# A comparison of lattice parameter c, formation energy and mean nearest-neighbour distance among crystals of the NiAs type

This screening covered 12 crystals of the NiAs type. Their lattice parameter c, formation energy and mean nearest-neighbour distance were computed with r2SCAN+rVV10 in VASP and are collected in the table. Keep in mind that the mean atomic mass is taken from the formula and is not an output of the calculations.

| crystal | mean atomic mass (u) | c (Å) | formation energy (eV/atom) | mean nearest-neighbour distance (Å) |
|---|---|---|---|---|
| PbTe | 167.4 | 7.898 | −0.464 | 3.2652 |
| SnS | 75.4 | 7.310 | −0.389 | 2.9129 |
| ZnSe | 72.2 | 6.110 | −0.520 | 2.6583 |
| NiTe | 93.1 | 5.271 | −0.183 | 2.6418 |
| SiGe | 50.4 | 5.851 | 0.450 | 2.6089 |
| NiSe | 68.8 | 5.239 | −0.290 | 2.4784 |
| NiAs | 66.8 | 4.994 | −0.315 | 2.4217 |
| NiS | 45.4 | 5.199 | −0.437 | 2.3555 |
| InN | 64.4 | 5.643 | 0.148 | 2.3488 |
| BS | 21.4 | 5.413 | 0.866 | 2.2164 |
| TcN | 55.5 | 5.686 | −0.090 | 2.1469 |
| BN | 12.4 | 4.000 | 0.434 | 1.7515 |

The lattice parameter c ranges from 4.000 Å for BN to 7.898 Å for PbTe. Crystals with a larger mean nearest-neighbour distance tend to have a larger lattice parameter c as well, though not without exceptions. Compare NiSe and TcN. The mean nearest-neighbour distance of NiSe (2.4784 Å) is larger than that of TcN (2.1469 Å), but the lattice parameter c of NiSe (5.239 Å) is smaller than that of TcN (5.686 Å). The tendency fails for NiAs and BS as well. Although NiAs is the one with the larger mean nearest-neighbour distance, at 2.4217 Å versus 2.2164 Å, its lattice parameter c of 4.994 Å is smaller than the 5.413 Å of BS. The lattice parameter c climbs without a break along NiS 5.199 Å, NiSe 5.239 Å, NiTe 5.271 Å, where one element is replaced by the one below it in the periodic table.